**Table of minimum direct gap, electron affinity and ionisation energy for sheets that contain bismuth**

Each of the 14 sheets that contain bismuth below is given with its minimum direct gap, electron affinity and ionisation energy. These were calculated with HSE06 in VASP. All calculations start from structures relaxed with PBE+D3(BJ).

| crystal | form | minimum direct gap (eV) | electron affinity (eV) | ionisation energy (eV) |
|---|---|---|---|---|
| BiSb3Te5Se | 2 layers | 0.6 | 4.283 | 4.88 |
| Bi2Te2Se | 3 layers | 0.7 | 4.554 | 5.22 |
| Bi3SbTe3Se3 | 2 layers | 0.8 | 4.670 | 5.36 |
| Bi3SbTe6 | 2 layers | 0.8 | 4.337 | 5.13 |
| Bi4Te5Se | 2 layers | 0.9 | 4.462 | 5.30 |
| Bi2TeSe2 | 2 layers | 0.9 | 4.684 | 5.54 |
| Bi2Se3 | 2 layers | 0.9 | 4.979 | 5.89 |
| Bi2Te3 | parallel, Te over Bi | 1.1 | 4.232 | 5.27 |
| Bi2Sb2Te3Se3 | single layer | 1.3 | 4.442 | 5.52 |
| Bi2PICl2 | 2 layers | 1.7 | 3.865 | 5.47 |
| Al2Cu2Bi2S3Cl8 | 2 layers | 2.3 | 4.724 | 6.99 |
| BiSbI6 | single layer | 3.1 | 3.774 | 6.69 |
| Bi4BrCl3O4 | single layer | 3.7 | 4.492 | 8.12 |
| LiBiCl4 | single layer | 4.1 | 4.333 | 8.17 |

The minimum direct gap ranges from 0.6 eV for BiSb3Te5Se to 4.1 eV for LiBiCl4. The minimum direct gap and the ionisation energy tend to go together. A larger minimum direct gap usually comes with a higher ionisation energy. Bi2PICl2 and Bi2Se3 go against this. The minimum direct gap of Bi2PICl2 is larger, 1.7 eV against 0.9 eV. Yet its ionisation energy is lower, 5.47 eV against 5.89 eV. Averaged over the 4 crystals that contain chlorine, the minimum direct gap is 2.9 eV. For the others it is 1.1 eV.